For 7 scandium-doped crystals that contain nitrogen, the table gives the gap between filled and empty levels, change in volume per atom and distance to the site's neighbours that VASP yields at the r2SCAN level.

```
crystal     crystal structure                      defect  gap between filled and empty levels (eV)  change in volume (%)  mean distance to neighbours (Å)
Sr2ZnN2                I4/mmm  Sc-doped, cell of 25 atoms                                     0.000                −4.275                           2.3790
Al2GaIn3N6               P3m1  Sc-doped, cell of 36 atoms                                     0.782                −0.555                           2.0713
AlN               zinc blende  Sc-doped, cell of 54 atoms                                     3.873                 1.371                           2.0398
GaN                  wurtzite  Sc-doped, cell of 36 atoms                                     2.460                 1.441                           2.0665
Al2GaN3                    Cm  Sc-doped, cell of 36 atoms                                     3.765                 1.936                           2.0597
Al5Ga3N8                   Pm  Sc-doped, cell of 32 atoms                                     3.747                 2.119                           2.0690
Al2Ga3InN6                 Pm  Sc-doped, cell of 24 atoms                                     1.872                 2.900                           2.0685
```

A larger distance to the site's neighbours tends to go with a smaller gap between filled and empty levels in this set. Sc-doped Al5Ga3N8 and Sc-doped GaN run against this tendency: Sc-doped Al5Ga3N8 has the larger distance to the site's neighbours of the two (2.0690 Å against 2.0665 Å), yet its gap between filled and empty levels, 3.747 eV, is larger than that of Sc-doped GaN, 2.460 eV. Sc-doped Al2GaN3 and Sc-doped Al2Ga3InN6 have nearly the same distance to the site's neighbours (2.0597 Å and 2.0685 Å) but clearly different values of the gap between filled and empty levels (3.765 eV and 1.872 eV). Of all entries, Sc-doped AlN has the largest gap between filled and empty levels, at 3.873 eV, and Sc-doped Sr2ZnN2 has the smallest, at 0.000 eV.